For this table we took 10 crystals that contain oxygen and ran PBE calculations in GPAW to get their band gaps. The geometries came from an earlier relaxation with PBEsol. Unlike the other columns, the mean atomic mass needed no calculation, since the formula fixed it.

| crystal | structure | band gap (eV) | mean atomic mass (u) |
|---|---|---|---|
| K2TaNbO6 | P4mm | 1.676 | 44.8 |
| HfTiMo2O8 | P2/m | 0.000 | 45.5 |
| Zr3HfO8 | I-42m | 4.160 | 48.3 |
| TaNbGeO6 | P4_2nm | 0.751 | 49.2 |
| LuAlO3 | R3c | 5.376 | 50.0 |
| TaMoO4 | Cmmm | 0.000 | 56.8 |
| Sr2IrSnO6 | P4/mmm | 0.000 | 58.2 |
| Zr2SnPbO6 | P4/mmm | 2.039 | 60.4 |
| RbW2O6 | Fd-3m | 0.000 | 61.0 |
| HfPbO3 | cubic perovskite | 2.447 | 86.7 |

Put side by side, band gap and mean atomic mass showed no clear relation for these crystals.